## Computed density, Debye temperature and shear modulus for crystals that contain rhodium

I calculated the density, Debye temperature and shear modulus of 9 crystals that contain rhodium with MACE-MPA-0 in MACE, and the table below lists the results.

```json
[
  {"crystal": "Hf2VRh (I4_1/amd)", "density (g/cm³)": 12.04, "elastic Debye temperature (K)": 275, "shear modulus (GPa)": 56},
  {"crystal": "Co2RhRu (P2/m)", "density (g/cm³)": 10.21, "elastic Debye temperature (K)": 330, "shear modulus (GPa)": 54},
  {"crystal": "Hf3Rh3SiGe2 (P-6)", "density (g/cm³)": 11.41, "elastic Debye temperature (K)": 342, "shear modulus (GPa)": 78},
  {"crystal": "NbRh (P4/mmm)", "density (g/cm³)": 10.16, "elastic Debye temperature (K)": 358, "shear modulus (GPa)": 74},
  {"crystal": "GaRh5P (P4/mmm)", "density (g/cm³)": 10.26, "elastic Debye temperature (K)": 387, "shear modulus (GPa)": 81},
  {"crystal": "Al8Cu3Rh (C2)", "density (g/cm³)": 4.68, "elastic Debye temperature (K)": 405, "shear modulus (GPa)": 42},
  {"crystal": "Fe2CoRh (Heusler)", "density (g/cm³)": 8.91, "elastic Debye temperature (K)": 443, "shear modulus (GPa)": 86},
  {"crystal": "Co3NiRh (Imm2)", "density (g/cm³)": 9.54, "elastic Debye temperature (K)": 484, "shear modulus (GPa)": 105},
  {"crystal": "Al3CoRhRu (Amm2)", "density (g/cm³)": 7.33, "elastic Debye temperature (K)": 568, "shear modulus (GPa)": 120}
]
```

- Of all rows, Al3CoRhRu shows the highest Debye temperature, at 568 K. The lowest Debye temperature belongs to Hf2VRh, at 275 K.
- On the whole the Debye temperature falls as the density rises, with some exceptions.
- Co3NiRh and Al8Cu3Rh do not fit the trend: density 9.54 g/cm³ against 4.68 g/cm³, yet Debye temperature 484 K against 405 K, so the Debye temperature of Co3NiRh is higher.